A table of elastic constant C33, volume per atom, minimum optical phonon frequency and elastic constant C11 for crystals of three elements

I calculated the elastic constant C33, volume per atom, minimum optical phonon frequency and elastic constant C11 of 15 crystals of three elements with MACE-MPA-0. The program used was MACE 0.3.16. The results are collected in the table.

```
crystal            C33 (GPa)  volume per atom (Å³)  min. optical phonon at Γ (cm⁻¹)  C11 (GPa)
Co2Si2Ge (I4/mmm)        199                 13.99                             -123        159
Mg2HgO3 (P-3m1)          246                 11.32                               27        215
Ta2MoN3 (P-62m)          411                 10.99                               42        268
InNiCu (P3m1)            158                 14.62                               51        204
MnPtAs (P4_2/mmc)        190                 18.38                               51        162
Pd5Pt3Si4 (P3m1)         148                 15.38                               56        247
Hf5B4N (R-3m)            308                 13.77                               61        281
Ca3Zn2O5 (R-3m)          237                 12.42                               69        197
Ti2AlCo (P4/mmm)         198                 14.42                               74        176
VMoP2 (P-6m2)            147                 13.84                               81        279
Cu2AgPt (P4mm)           148                 14.42                               83        214
LuInN2 (P4/mmm)          327                 13.03                              108        378
VCoP2 (P6_3/mmc)         333                 12.32                              132        271
CdNiO2 (R-3m)            305                 11.43                              133        277
Sc2TeO6 (R-3)            164                 15.14                              164        100
```

There is no obvious pattern linking the minimum optical phonon frequency to the elastic constant C11 in these data. The minimum optical phonon frequency ranges from -123 cm⁻¹ for Co2Si2Ge to 164 cm⁻¹ for Sc2TeO6.

A negative entry in this table should be read as an imaginary frequency. If a structure has an imaginary frequency, it is not stable in this form.